A survey of maximum gap near the Fermi level and substitution energy in lanthanum-doped crystals that contain oxygen

All entries in the table below, the maximum gap near the Fermi level and substitution energy of 7 lanthanum-doped crystals that contain oxygen, are results of calculations with PBEsol performed in GPAW.

| crystal | crystal structure | defect | max. gap near the Fermi level (eV) | substitution energy (eV) |
|---|---|---|---|---|
| Sc2Si2O7 | Fd-3m | La-doped, cell of 44 atoms | 3.9 | 1.45 |
| HfO2 | P4_2/nmc | La-doped, +0.5% biaxial strain in the (001) plane, cell of 24 atoms | 4.6 | 3.25 |
| Mg3Zn5O8 | Pm | La-doped, cell of 32 atoms | 1.5 | -0.04 |
| Ba2CaWO6 | I4/m | La-doped, cell of 30 atoms | 3.0 | 0.00 |
| Ba2SrTi3O9 | Amm2 | La-doped, cell of 30 atoms | 2.1 | -1.29 |
| Y2O3 | R-3c | La-doped, cell of 30 atoms | 4.2 | 0.68 |
| BaTiO3 | Amm2 | La-doped, cell of 30 atoms | 2.0 | -1.29 |

Crystals with a larger maximum gap near the Fermi level mostly show a higher substitution energy too, even if a few do not follow this pattern. Compare La-doped Ba2SrTi3O9 with La-doped Mg3Zn5O8. Although La-doped Ba2SrTi3O9 has the larger maximum gap near the Fermi level (2.1 eV versus 1.5 eV), its substitution energy of -1.29 eV is lower than that of La-doped Mg3Zn5O8, which is -0.04 eV. A useful split is between the 3 crystals that contain barium and the others. The mean maximum gap near the Fermi level is 2.4 eV for the former and 3.5 eV for the latter. In this set, no crystal exceeds La-doped HfO2 in maximum gap near the Fermi level (4.6 eV), and none falls below La-doped Mg3Zn5O8 (1.5 eV). Defect energies are for neutral defects, with atoms exchanged with the pure elements.